This table covers 13 films with (110) faces. Their work function and density of states near the Fermi level were calculated with r2SCAN using VASP.

```
crystal        crystal structure    film  work function (eV)  DOS within 0.2 eV of the Fermi level (states/eV per atom)
ScH2(110)               fluorite  10.0 Å               2.096                                                       0.24
ScS(110)               rock salt   9.1 Å               2.933                                                       0.70
TiVCN(110)                P4/mmm   4.1 Å               3.204                                                       0.51
HfTiNbC3(110)               I4mm   6.7 Å               3.710                                                       0.26
LiMgPdSn(110)              F-43m   4.5 Å               3.807                                                       0.43
MgSc(110)              CsCl type  10.1 Å               3.816                                                       1.39
Li2InNi(110)               F-43m   8.7 Å               3.928                                                       0.53
TaC(110)             zinc blende  13.6 Å               4.089                                                       0.32
YPt2Ge2(110)              P4/nmm   6.3 Å               4.324                                                       0.60
MgIr2Si(110)             Heusler   6.3 Å               4.422                                                       0.52
GaFe(110)              CsCl type  10.2 Å               4.662                                                       0.61
NiIrSiGe(110)               Pmm2   6.8 Å               4.728                                                       0.39
NiPdSi2(110)                Pmm2   6.8 Å               4.822                                                       0.31
```

Between ScH2(110), at 0.24 states/eV per atom, and MgSc(110), at 1.39 states/eV per atom, lie all other densities of states near the Fermi level of the table. Sorting the table by work function does not bring the densities of states near the Fermi level into any clear order. LiMgPdSn(110) and MgSc(110) have nearly the same work function, 3.807 eV and 3.816 eV, but clearly different densities of states near the Fermi level, 0.43 states/eV per atom and 1.39 states/eV per atom.